**Crystals that contain germanium compared by bulk modulus, transverse speed of sound, mean nearest-neighbour distance and elastic constant C11**

The table lists the bulk modulus, transverse speed of sound, mean nearest-neighbour distance and elastic constant C11 of 16 crystals that contain germanium, calculated with SevenNet-0 in SevenNet 0.13.0.

```
crystal,bulk modulus (GPa),transverse speed of sound (km/s),mean nearest-neighbour distance (Å),C11 (GPa)
SiGeSn2O8 (I-4m2),184,3.723,1.775,312.67
MgGeO3 (R-3),169,4.194,1.919,324.99
Al2GeSnO6 (R3),158,3.457,1.955,280.86
ZrTiGe2O6 (R3m),90,2.470,1.957,176.35
Ge3Sn3N8 (R-3m),172,3.468,2.060,299.04
Hf2GeO6 (P-3m1),209,3.088,2.094,321.06
HfGeN2 (P4/mmm),230,2.639,2.253,332.15
Si7Ge3Sn2 (P3m1),64,2.625,2.432,98.30
Si5GeSn2 (P-42m),65,2.607,2.442,96.48
CoRuSiGe (P4mm),195,1.526,2.466,246.90
Zr3Co3SiGe2 (P-6),155,2.585,2.541,205.31
Ca6GeSnO2 (P4/mmm),56,2.973,2.589,101.18
Ca3GeN (Pm-3m),55,3.545,2.616,107.76
ThRu2Ge2 (I4/mmm),144,1.738,2.631,201.13
Mg2Ge (antifluorite),48,2.569,2.779,76.40
Ba3Cd3SiGe2 (R32),41,1.658,3.013,67.05
```

In this set, the elastic constant C11 is highest for HfGeN2 (332.15 GPa) and lowest for Ba3Cd3SiGe2 (67.05 GPa). Looking across the table, bulk modulus and elastic constant C11 mostly move together, a higher bulk modulus usually meaning a higher elastic constant C11. Si5GeSn2 runs against this trend: its bulk modulus is higher than that of Ca3GeN (65 GPa against 55 GPa), yet its elastic constant C11, at 96.48 GPa, is lower than the 107.76 GPa of Ca3GeN.